## Calculated change in volume per atom and density of states near the Fermi level for point defects in crystals that contain silicon

The table lists 13 point defects in crystals that contain silicon. For each one it gives the change in volume per atom and density of states near the Fermi level. All values were calculated with HSE12 in the unnamed code.

```
crystal,crystal structure,defect,change in volume (%),DOS within 0.4 eV of the Fermi level (states/eV per atom)
NiSi,P2_13,"C-doped, cell of 32 atoms",-1.419,0.16
Mo5Si3,I4/mcm,10% V,-1.260,0.37
BaSi2,P6/mmm,"Ca-doped, cell of 36 atoms",-1.209,0.42
Zr5Si3,P6_3/mcm,"Nb-doped, cell of 32 atoms",-0.871,0.34
WSi2,I4/mmm,"Fe-doped, cell of 27 atoms",-0.539,0.06
TiCoSi,P-62m,"Ni-doped, cell of 27 atoms",0.269,0.26
Hf2Ni2Si3,Cmcm,"As-doped, cell of 28 atoms",0.608,0.25
Sc2AlSi2,P4/mbm,"Cd-doped, cell of 30 atoms",1.182,0.24
AlCo2Si2,P-3m1,"Sn-doped, cell of 45 atoms",1.525,0.20
Hf3Si2,P4/mbm,"Sb-doped, cell of 30 atoms",1.635,0.43
Si2Ge9C,P3m1,"Sn-doped, cell of 36 atoms",1.789,0.05
RuSi,CsCl type,"In-doped, cell of 32 atoms",1.975,0.09
TiTa2Si2,P4/mbm,"Sb-doped, cell of 30 atoms",2.172,0.28
```

Of all crystals in the table, Sb-doped TiTa2Si2 has the largest change in volume per atom (2.172 %). C-doped NiSi has the smallest change in volume per atom (-1.419 %). The change in volume per atom does not tell you much about the density of states near the Fermi level here. We see no clear trend.